The table lists the band gaps of 14 crystals of space group P2_1/m, calculated with r2SCAN+rVV10 in VASP. All structures were relaxed with r2SCAN+D3(BJ) before these calculations. The mean atomic mass is not a result of the calculations but follows from the formula.

\begin{tabular}{lrr}
\hline
crystal & mean atomic mass (u) & band gap (eV) \\
\hline
Mo2SeS3 & 61.2 & 0.89 \\
TiTe3 & 107.7 & 0.00 \\
TiSe3 & 71.2 & 0.16 \\
ZrS3 & 46.9 & 1.43 \\
CdSnO2 & 65.8 & 0.62 \\
MoTe2 & 117.0 & 0.00 \\
BiSbTe2Se & 133.0 & 0.34 \\
SbPO4 & 36.1 & 4.55 \\
ZrSe3 & 82.0 & 0.60 \\
MgSnO2 & 43.8 & 1.98 \\
ZnSCl & 44.3 & 0.00 \\
ReMoS4 & 68.4 & 0.00 \\
SnSeS & 76.6 & 1.04 \\
SbAsO4 & 43.4 & 3.75 \\
\hline
\end{tabular}

Of the crystals, 4 contain oxygen. Their mean band gap is 2.73 eV, compared with 0.45 eV for the rest. A larger band gap tends to go with a lower mean atomic mass. SnSeS breaks the pattern relative to ZnSCl. Its band gap is larger (1.04 eV against 0.00 eV), and still its mean atomic mass is higher (76.6 u against 44.3 u).